Crystals that contain scandium and their computed band gaps

For 10 crystals that contain scandium, the following table gives the band gaps. These values come from calculations with B3LYP, carried out in VASP 6.6.1. The structures used here were not relaxed with the same method but had been relaxed beforehand with PBEsol. While the other values are calculated, the mean atomic mass simply follows from the chemical formula of each crystal.

| crystal | structure | mean atomic mass (u) | band gap (eV) |
|---|---|---|---|
| ScGaO3 | P6_3/mmc | 32.54 | 5.0 |
| ScAlGaInO6 | Cm | 35.25 | 5.0 |
| ScH3O3 | P6_3/m | 13.71 | 6.6 |
| ScGaO3 | R3c | 32.54 | 6.0 |
| YScTa2O8 | P2 | 51.98 | 6.1 |
| MgScSe2I | P2/m | 70.82 | 2.4 |
| Lu2ScAlO6 | P4/mmm | 51.79 | 4.5 |
| Sc2AlGaS6 | R3 | 37.90 | 2.9 |
| Sc2AlGaO6 | Cm | 28.26 | 6.1 |
| ScHO2 | Pmn2_1 | 19.49 | 6.6 |

A general trend links the two properties, in that a higher mean atomic mass usually comes with a smaller band gap. YScTa2O8 and ScGaO3 (P6_3/mmc) run against this tendency. YScTa2O8 has the higher mean atomic mass (51.98 u against 32.54 u), while its band gap of 6.1 eV is larger than the 5.0 eV of ScGaO3 (P6_3/mmc).